# Computed minimum direct gap, density and mean nearest-neighbour distance for crystals of space group R3m

Using PBEsol as implemented in Quantum ESPRESSO 7.5, we computed the minimum direct gap, density and mean nearest-neighbour distance of 8 crystals of space group R3m. The table below summarizes these values. The column for mean atomic mass is derived from each formula and does not depend on the calculations.

| crystal | mean atomic mass (u) | minimum direct gap (eV) | density (g/cm³) | mean nearest-neighbour distance (Å) |
|---|---|---|---|---|
| ZnCd3SeS3 | 72.22 | 1.0 | 4.986 | 2.42 |
| ScAlIn2N4 | 44.70 | 1.7 | 6.675 | 2.21 |
| Sc2Cd3O6 | 47.56 | 0.9 | 5.569 | 2.13 |
| ScCuSO | 39.14 | 1.1 | 4.517 | 2.12 |
| Mg2Zn5O7 | 34.82 | 1.0 | 4.895 | 1.97 |
| Si3Ge2C5 | 28.96 | 2.9 | 4.396 | 1.91 |
| LiNbO3 | 29.57 | 3.7 | 3.990 | 1.90 |
| NaCSN | 20.27 | 4.2 | 1.713 | 1.64 |

There is a broad tendency for the mean atomic mass to be higher in crystals whose mean nearest-neighbour distance is larger. An exception is ScAlIn2N4: its mean nearest-neighbour distance is larger than that of Sc2Cd3O6 (2.21 Å against 2.13 Å), yet its mean atomic mass is lower (44.70 u against 47.56 u). Of all the entries, ZnCd3SeS3 reaches the largest mean nearest-neighbour distance, 2.42 Å, whereas NaCSN shows the smallest, 1.64 Å.